Data set of electron affinity and ionisation energy for films that contain ruthenium

The electron affinity and ionisation energy given here for 6 films that contain ruthenium were obtained by calculation, using PBE as implemented in CP2K. The crystal structures had been relaxed with PBEsol before these calculations were made.

```
crystal        crystal structure    film  electron affinity (eV)  ionisation energy (eV)
RuTe2(010)                  Pnnm  12.8 Å                    4.55                     4.6
GaRu2P(100)                 P2_1   4.7 Å                    4.61                     4.7
PdRuGe2(100)                P2_1   4.8 Å                    4.56                     4.7
CoNiCuRu(100)              I-4m2   3.6 Å                    4.74                     4.8
PdRuSi2(001)                P2_1   4.7 Å                    4.76                     4.9
RuWO4(100)               P-42_1m   9.5 Å                    5.57                     5.6
```

The highest ionisation energy in the table belongs to RuWO4(100), at 5.6 eV. The lowest belongs to RuTe2(010), at 4.6 eV. The electron affinity and the ionisation energy tend to go together in this table: a larger electron affinity usually comes with a higher ionisation energy.